Using r2SCAN as implemented in the unnamed code, the Fermi velocity and c-axis Drude plasma energy of 10 crystals of space group I4/mmm were calculated. The results are shown below.

```
crystal  mean Fermi velocity (×10⁵ m/s)  c-axis Drude plasma energy (eV)
Ti2Mo                               2.8                            4.004
Hf2Mo                               3.6                            4.712
V2Mo                                4.0                            6.319
Nb2Mo                               5.4                            6.538
Au2Pd                               9.8                            7.215
AlCuPt2                            10.1                            8.530
AlCuPd2                            10.3                            8.871
InAu2                              12.3                            8.286
AgAu2                              12.7                            8.705
In                                 16.8                           10.784
```

At 10.784 eV, the c-axis Drude plasma energy of In is the highest listed here. The lowest value, 4.004 eV, is that of Ti2Mo. Crystals with a higher Fermi velocity mostly also have a higher c-axis Drude plasma energy.

For InAu2 (Fermi velocity 12.3 ×10⁵ m/s, c-axis Drude plasma energy 8.286 eV) and AlCuPt2 (Fermi velocity 10.1 ×10⁵ m/s, c-axis Drude plasma energy 8.530 eV), the tendency fails: the higher Fermi velocity belongs to InAu2, yet its c-axis Drude plasma energy is lower. For the 4 crystals in the table that contain molybdenum, the mean c-axis Drude plasma energy comes to 5.393 eV. The remaining crystals have a mean of 8.732 eV.